**Calculated lattice parameter a and elastic constant C11 of crystals of space group P3m1 that contain carbon**

Each row holds one of 10 crystals of space group P3m1 that contain carbon. The columns give the lattice parameter a and elastic constant C11, calculated with PET-MAD-S 1.6 in UPET 0.3.1.

| crystal | a (Å) | C11 (GPa) |
|---|---|---|
| BaCd2TeC | 4.322 | 78 |
| TaSbC2 | 3.557 | 214 |
| PbC5 | 2.708 | 527 |
| Ge7C | 3.823 | 140 |
| BaZn2TeC | 4.041 | 79 |
| AlWC2 | 3.373 | 275 |
| RuWC2 | 3.187 | 296 |
| TaSi5C6 | 3.124 | 426 |
| Sn5PbC6 | 3.594 | 239 |
| ZrHfW2C2 | 3.130 | 398 |

- Crystals with a higher elastic constant C11 mostly have a smaller lattice parameter a. This is a tendency, and exceptions occur.
- Sn5PbC6 and TaSbC2 go against this tendency. Sn5PbC6 has the higher elastic constant C11 of the two (239 GPa against 214 GPa). Yet its lattice parameter a is larger (3.594 Å against 3.557 Å).
- Among these crystals, the lattice parameter a is largest for BaCd2TeC (4.322 Å). It is smallest for PbC5 (2.708 Å).

Not every crystal listed here is known to be synthesizable. Some exist only as calculated structures.